Density and mean nearest-neighbour distance across crystals of space group C222_1 that contain silicon

Below are density and mean nearest-neighbour distance of 9 crystals of space group C222_1 that contain silicon. None of the values is measured. They were computed in UPET with PET-OMat-S. Mean atomic mass comes from the chemical formula, not from the calculations.

```
crystal   density (g/cm³)  mean nearest-neighbour distance (Å)  mean atomic mass (u)
SiS2                 2.06                                2.146                 30.74
SiO2                 2.13                                1.621                 20.03
SiGeO4               2.97                                1.655                 27.45
SnSiO4               3.36                                1.694                 35.13
SiSe2                3.44                                2.309                 62.01
Si3GeC2              3.71                                2.004                 30.15
RbLaSi4              3.90                                2.680                 56.12
CsLaSi4              4.30                                2.706                 64.03
Ba2SiGe3             5.11                                2.785                 86.77
```

Ba2SiGe3 has the largest mean nearest-neighbour distance in the table: 2.785 Å. SiO2 has the smallest: 1.621 Å. The trend is positive. A larger mean nearest-neighbour distance usually comes with a higher mean atomic mass. Compare SiS2 with SnSiO4. The mean nearest-neighbour distance of SiS2 is larger, at 2.146 Å against 1.694 Å. The mean atomic mass of SiS2 is lower, at 30.74 u against 35.13 u. This breaks the trend. Along SiO2 1.621 Å, SiS2 2.146 Å, SiSe2 2.309 Å, one element moves down a group. The mean nearest-neighbour distance goes up without a break.